Computed with PBE+U (GPAW 26.7.0): net spin moments per atom for 12 crystals that contain lithium. Relaxation was done separately, with PBEsol. The mean atomic mass is not a computed result, it follows from the formula.

```
crystal,structure,net moment per atom (μB),mean atomic mass (u)
Li2FeSe3,C2/m,0.67,51
Cs4NaLiCo2F12,R3m,0.40,45
Li4TaCo3O8,R-3m,0.62,32
Li2Ni3SbO8,R-3m,0.21,31
Li2FeS3,C2/m,0.67,28
LiMgFe4O8,F-43m,1.36,27
Li4NbCo3O8,R-3m,0.62,27
Li2NiCuO4,Imma,0.13,25
LiMg2Mn3O8,R3m,0.71,25
LiCrO2,C2/m,0.00,23
Li2MnF6,P-42_1m,0.33,20
Li2FeO3,C2/m,0.67,20
```

LiMgFe4O8 has the largest net spin moment per atom (1.36 μB), LiCrO2 the smallest (0.00 μB). I see no consistent link between the net spin moment per atom and the mean atomic mass in these data. Split the table: the 4 crystals that contain iron average 0.84 μB in net spin moment per atom, the others 0.38 μB.